**Numerical experiment: electron affinity and ionisation energy of films that contain oxygen**

For each of 8 films that contain oxygen, the electron affinity and ionisation energy were calculated with PBE+D3 in SIESTA 5.4.2 and entered in the table below. The crystal structures had been relaxed beforehand with PBEsol.

| crystal | crystal structure | film | electron affinity (eV) | ionisation energy (eV) |
|---|---|---|---|---|
| SnSiO4(100) | P-42_1m | 8.9 Å | 5.619 | 7.46 |
| Ge2N2O(010) | Cmc2_1 | 11.6 Å | 4.739 | 6.52 |
| SiO2(110) | rutile | 11.9 Å | 4.214 | 7.97 |
| LuPO4(110) | I4_1/amd | 7.2 Å | 2.711 | 7.27 |
| NaAgO(110) | I4/mmm | 19.9 Å | 2.360 | 3.80 |
| MgO(110) | rock salt | 11.9 Å | 2.159 | 4.35 |
| Sr2Ca2Bi2O(100) | Imm2 | 9.6 Å | 1.841 | 2.38 |
| NaLaO2(11-20) | R-3m | 5.5 Å | 0.997 | 3.05 |

On the whole, the electron affinity is larger where the ionisation energy is higher. A departure from this is found for SiO2(110) and SnSiO4(100). Although the ionisation energy of SiO2(110) is higher (7.97 eV versus 7.46 eV), its electron affinity is smaller (4.214 eV versus 5.619 eV). The largest electron affinity belongs to SnSiO4(100) (5.619 eV) and the smallest to NaLaO2(11-20) (0.997 eV).